Computed lattice parameters a for crystals of the CdI2 type

We calculated the lattice parameters a of 11 crystals of the CdI2 type with LDA, using the unnamed plane-wave code, and collected the results in the table. The formula alone determines the mean atomic mass, so that column is not a result of the calculations.

```
crystal  mean atomic mass (u)   a (Å)
Nb2W                      123  4.5340
Ta2W                      182  4.5172
WMo2                      125  4.4117
PtTe2                     150  4.0213
Co2W                      101  4.0069
HfTe2                     145  3.8370
PtSe2                     118  3.7420
SnS2                       61  3.6323
PtS2                       86  3.5623
HfS2                       81  3.5566
VTe2                      102  3.5288
```

As a rule, the larger the lattice parameter a, the higher the mean atomic mass, though not without exceptions. PtTe2 and Nb2W break the rule: Nb2W has a larger lattice parameter a (4.5340 Å against 4.0213 Å) and still a lower mean atomic mass (123 u against 150 u). With 4.5340 Å and 4.5172 Å, Nb2W and Ta2W are close in lattice parameter a, yet their mean atomic mass is quite different, 123 u and 182 u. A series in which one element moves down its group shows the lattice parameter a increasing at every step: PtS2 3.5623 Å, PtSe2 3.7420 Å, PtTe2 4.0213 Å.